Elastic constant C11, lattice parameter a and Debye temperature in crystals of space group P-62m

Calculations with PBEsol in GPAW gave the elastic constant C11, lattice parameter a and Debye temperature of 6 crystals of space group P-62m. The table shows the results.

| crystal | C11 (GPa) | a (Å) | elastic Debye temperature (K) |
|---|---|---|---|
| Ta2NbP3 | 301.92 | 5.69 | 484.6 |
| Ti3Ta3SiGe2 | 300.89 | 6.79 | 401.3 |
| Ti3Nb3SiGe2 | 289.98 | 6.81 | 473.8 |
| Zr3Ti3SiGe2 | 259.68 | 7.00 | 471.5 |
| TiWGe | 312.57 | 7.01 | 349.1 |
| NaSrSb | 56.71 | 8.17 | 247.5 |

In this table, the Debye temperature of Ta2NbP3 is the highest, at 484.6 K. That of NaSrSb is the lowest, at 247.5 K. There is an inverse trend between the Debye temperature and the lattice parameter a. Crystals with a higher Debye temperature mostly show a smaller lattice parameter a. Ti3Nb3SiGe2 and Ti3Ta3SiGe2 go against this trend. Ti3Nb3SiGe2 has the higher Debye temperature of the two, 473.8 K against 401.3 K. Yet its lattice parameter a is larger: 6.81 Å against 6.79 Å. Crystals that contain silicon number 3. On average their Debye temperature is 448.9 K, against 360.4 K for the others.